A table of lattice parameters a for crystals of space group Fm-3m that contain oxygen

For 8 crystals of space group Fm-3m that contain oxygen, we calculate the lattice parameters a with r2SCAN+rVV10, running the calculations in the unnamed plane-wave code, and collect the results in the table below. We take the mean atomic mass straight from each formula rather than from the calculations.

| crystal | a (Å) | mean atomic mass (u) |
|---|---|---|
| Zn6WO8 | 8.6291 | 47 |
| Ba2TiPbO6 | 8.2408 | 63 |
| Ba2TiTaO6 | 8.0755 | 60 |
| Ba2TiSnO6 | 8.0992 | 54 |
| Sr2TiSnO6 | 7.9469 | 44 |
| Ca2TiSnO6 | 7.8531 | 34 |
| La2ZrCoO6 | 8.0217 | 52 |
| K2TaNbO6 | 7.9684 | 45 |

Crystals with a larger lattice parameter a mostly have a higher mean atomic mass as well. With a lattice parameter a of 8.6291 Å, Zn6WO8 outranks Ba2TiTaO6 at 8.0755 Å. Its mean atomic mass, however, comes out lower: 47 u for Zn6WO8 against 60 u for Ba2TiTaO6. Split the table in two: 3 crystals contain tin and average a lattice parameter a of 7.9664 Å, and the remaining ones average 8.1871 Å.